**Calculated net spin moment per atom, work function and density of states near the Fermi level of films with (100) faces that contain arsenic**

The table below lists the net spin moment per atom, work function and density of states near the Fermi level of 7 films with (100) faces that contain arsenic, as calculated with PBEsol in VASP.

```
crystal           crystal structure                     film  net moment per atom (μB)  work function (eV)  DOS within 0.2 eV of the Fermi level (states/eV per atom)
LiMnAs(100)                  P4/nmm                    5.7 Å                     0.864                3.34                                                        0.5
Fe2BiAs3(100)                     –  10 Å, Bi at the surface                     0.186                4.15                                                        0.7
Fe2SbAs3(100)                     –  10 Å, Sb at the surface                     0.164                4.42                                                        0.7
Th2Co3NiAs4(100)                  –   8 Å, Ni at the surface                     0.030                4.15                                                        0.7
BaFe2AsP(100)                  I4mm                    3.8 Å                     0.784                4.27                                                        0.8
CaFe2As2(100)                I4/mmm                    7.9 Å                     0.436                4.10                                                        0.8
LaPrMn2As2(100)                   –   8 Å, Pr at the surface                     0.914                2.90                                                        1.7
```

No crystal in the table exceeds LaPrMn2As2(100) in net spin moment per atom, which reaches 0.914 μB there, and none falls below Th2Co3NiAs4(100), at 0.030 μB. On the whole, the work function is smaller where the net spin moment per atom is larger, though the tendency is not without exceptions. Not every pair fits, however. For BaFe2AsP(100) and Fe2BiAs3(100) the net spin moment per atom is 0.784 μB and 0.186 μB, and the work function is 4.27 eV and 4.15 eV, so the larger net spin moment per atom here goes with the larger work function.